The table below gives the density, effective hole mass and formation energy of 15 crystals that contain gallium, as calculated with PBEsol in VASP 6.6.1.

```
crystal,structure,density (g/cm³),hole mass (mₑ),formation energy (eV/atom)
Al3Ga2InAs6,Cm,4.59,0.144,-0.3349
Al3GaInAs5,Pm,4.46,0.166,-0.3474
Al2Ga4As3P3,Pm,4.19,0.171,-0.3959
Al3Ga2In2P7,I-4m2,3.65,0.255,-0.4053
Ga3InHg2Se8,C2,6.13,0.208,-0.4684
AlGa2BN4,P3m1,4.95,0.610,-0.7686
NaGaSe2,I4/mcm,4.65,0.586,-0.8298
Y2AlGa2N5,Cm,5.78,0.564,-0.9694
Y2Al4GaInN8,C2/m,5.76,0.505,-1.0033
YSc2Ga3N6,P3m1,6.04,0.624,-1.0289
GaBiO3,Imma,9.31,1.175,-1.5776
NaGaGe2O6,C2/c,4.82,3.711,-1.8635
ZnAl2Ga2CdO8,Imm2,5.64,0.999,-2.2063
BaGa2O4,Cc,5.13,1.403,-2.2872
BaGaBO3F2,P6_3/m,5.16,2.737,-2.8719
```

As a rule, the effective hole mass and the formation energy move in opposite directions in this table, although individual crystals may depart from this. Compare AlGa2BN4 and Y2Al4GaInN8: the effective hole mass is larger for AlGa2BN4 (0.610 mₑ against 0.505 mₑ), whereas the formation energy of AlGa2BN4 is higher (-0.7686 eV/atom against -1.0033 eV/atom). This does not follow the tendency. The same irregularity appears in the comparison of NaGaGe2O6 with BaGa2O4. Here the effective hole mass of NaGaGe2O6 (3.711 mₑ) is larger than that of BaGa2O4 (1.403 mₑ), and yet the formation energy of NaGaGe2O6 is higher, -1.8635 eV/atom against -2.2872 eV/atom.